# Results for crystals of space group I4/mmm that contain nickel: formation energy, elastic constant C12 and elastic constant C11

For 14 crystals of space group I4/mmm that contain nickel we calculated formation energy, elastic constant C12 and elastic constant C11 with PBEsol, using VASP, and collected the results in the table.

```
crystal   formation energy (eV/atom)  C12 (GPa)  C11 (GPa)
V3Ni2                          −0.17        122      381.1
TaNi3                          −0.38        219      333.1
VNi3                           −0.27        210      330.2
YNi2P2                         −1.13         72      289.1
NbNi2Si2                       −0.66        166      282.8
TaNi2Si2                       −0.58        188      282.6
LaNi2P2                        −1.08         79      268.1
CaNi2P2                        −0.94         53      249.4
InNi3                          −0.08        135      232.4
LaNi2Si2                       −0.83         79      228.9
CaNi2Si2                       −0.69         52      200.0
ScNi2Ge2                       −0.64         85      180.2
SrNi2Ge2                       −0.55         35      168.6
Li2NiH4                        −0.28          4      101.2
```

There is a tendency for the elastic constant C11 to be higher in crystals whose elastic constant C12 is higher. InNi3 and YNi2P2 go against this. The elastic constant C12 is 135 GPa for InNi3 and 72 GPa for YNi2P2, while the elastic constant C11 is 232.4 GPa for InNi3 and 289.1 GPa for YNi2P2, so InNi3 has the lower elastic constant C11 despite its higher elastic constant C12.